## Bulk modulus and transverse speed of sound of crystals of space group Cm

Below are bulk modulus and transverse speed of sound of 18 crystals of space group Cm. The values come from SevenNet-0+D3(BJ) calculations run in SevenNet 0.13.0. The mass column is derived from the formula alone.

```
crystal      bulk modulus (GPa)  transverse speed of sound (km/s)  mean atomic mass (u)
YSc4AlN6                 210.71                              4.88                 31.65
Y3Al2In3N8               166.13                              3.16                 48.57
Al2GaInO6                152.23                              3.45                 33.45
Sc2SiGeO7                139.99                              3.86                 27.51
Sc2TiSiO7                131.19                              3.97                 25.26
Si4SN4O                  117.68                              5.09                 21.64
MgZnSiO4                 106.83                              2.93                 25.97
MgCdHgO3                  98.03                              1.63                 64.22
Sc2Cd3SnO8                97.92                              2.02                 48.13
MgZrTa2O8                 96.96                              2.20                 50.45
MgZnGeO4                  96.66                              2.48                 32.33
AlIn2PN2                  95.13                              2.34                 52.60
Al4SbAs3                  67.44                              2.63                 56.81
AlIn6As6P                 53.21                              1.90                 85.46
Mn2Cd2Te3Se               44.60                              1.24                 99.56
Sb4Te5Se                  44.40                              1.37                120.40
MnZnCd2Te4                41.46                              1.26                106.94
Li3PSe3S                  24.66                              1.26                 40.10
```

The highest transverse speed of sound in the table belongs to Si4SN4O (5.09 km/s), the lowest to Mn2Cd2Te3Se (1.24 km/s). A higher transverse speed of sound generally goes with a higher bulk modulus, though not in every case. The tendency does not hold for Al4SbAs3 and MgCdHgO3. Despite a higher transverse speed of sound (2.63 km/s against 1.63 km/s), Al4SbAs3 has a lower bulk modulus, 67.44 GPa against 98.03 GPa.